The table lists the effective hole mass, volume per atom and minimum direct gap of 6 crystals of space group C2/m, calculated with PBE in SIESTA 5.4.2.

```
crystal    hole mass (mₑ)  volume per atom (Å³)  minimum direct gap (eV)
Li2ScSbS4           0.579                 19.54                      1.5
Li2ScAsS4           0.761                 18.29                      1.9
Li2YScS4            0.814                 19.29                      1.9
HgSiO3              1.507                 11.93                      0.6
TiMoN2O2            1.903                 12.86                      1.5
MgZnSiO4            2.829                 10.94                      3.2
```

A larger effective hole mass mostly goes with a smaller volume per atom. The trend does not hold for Li2YScS4 and Li2ScAsS4. Although the effective hole mass of Li2YScS4 is larger (0.814 mₑ versus 0.761 mₑ), its volume per atom, 19.29 Å³, is larger than that of Li2ScAsS4, 18.29 Å³. The largest volume per atom belongs to Li2ScSbS4 (19.54 Å³), the smallest to MgZnSiO4 (10.94 Å³). A mean volume per atom of 19.04 Å³ is found for the 3 crystals that contain sulfur, against 11.91 Å³ for all others.